Computed densities of states near the Fermi level across crystals of space group I4mm

For 9 crystals of space group I4mm we calculated the densities of states near the Fermi level with LDA in VASP, and the results are in the table below. Before these calculations, all structures were relaxed with PBEsol. The mean atomic mass in the table comes straight from the formula, not from the calculations.

| crystal | DOS within 0.2 eV of the Fermi level (states/eV per atom) | mean atomic mass (u) |
|---|---|---|
| VWO5 | 0.31 | 45.0 |
| ScIrSi3 | 0.33 | 64.3 |
| TaWMo | 0.39 | 153.6 |
| SnPbSeO2 | 0.41 | 87.4 |
| TaNbS5 | 0.44 | 62.0 |
| AlCoAg | 0.48 | 64.6 |
| BaFe2AsP | 0.56 | 71.0 |
| TaVS5 | 0.59 | 56.0 |
| Mn2Fe2Co | 1.32 | 56.1 |

In terms of density of states near the Fermi level, VWO5 sits at the low end with 0.31 states/eV per atom and Mn2Fe2Co at the high end with 1.32 states/eV per atom. Sorting by density of states near the Fermi level does not bring the mean atomic mass into any recognisable order.